Distance to the site's neighbours, substitution energy and change in volume per atom for a set of point defects in crystals that contain sulfur

The table below lists the distance to the site's neighbours, substitution energy and change in volume per atom of 11 point defects in crystals that contain sulfur, calculated with PBEsol in Quantum ESPRESSO 7.5.

| crystal | crystal structure | defect | mean distance to neighbours (Å) | substitution energy (eV) | change in volume (%) |
|---|---|---|---|---|---|
| Li2Fe2CS | P4mm | As-doped, cell of 24 atoms | 2.3136 | -1.423 | 6.1 |
| Cu2ZnSnS4 | I-42m | Cd-doped, cell of 32 atoms | 2.5013 | 0.470 | 1.6 |
| Cd6SeS5 | P-3m1 | As-doped, cell of 36 atoms | 2.7468 | 1.962 | 0.6 |
| HgS | P6_3mc | As-doped, cell of 36 atoms | 2.5463 | 1.296 | 0.5 |
| Cd2SeS | P3m1 | As-doped, cell of 36 atoms | 2.5758 | 1.986 | -0.1 |
| Hg2TeS | P3m1 | Cd-doped, cell of 36 atoms | 2.7060 | -0.593 | -0.1 |
| Sc2ZrAs2S2 | Pmmm | N-doped, cell of 28 atoms | 2.4244 | 1.868 | -0.3 |
| TiS2 | I4_1/amd | Nb-doped, cell of 24 atoms | 2.4409 | 0.755 | -0.5 |
| CdHgS2 | R3m | Al-doped, cell of 28 atoms | 2.2943 | -0.674 | -0.6 |
| VBS4 | I-4 | Ge-doped, cell of 30 atoms | 2.2483 | 1.366 | -0.6 |
| Tl3AsS3 | R3m | Se-doped, cell of 28 atoms | 2.2648 | 1.324 | -0.7 |

Knowing the substitution energy of one of these crystals doesn't tell you much about its distance to the site's neighbours. Taking the 3 crystals that contain mercury on their own, their substitution energy averages 0.010 eV, against 1.038 eV for the rest. The substitution energy ranges from -1.423 eV for As-doped Li2Fe2CS to 1.986 eV for As-doped Cd2SeS. The energies refer to neutral defects, with the pure elements as the source and sink for atoms.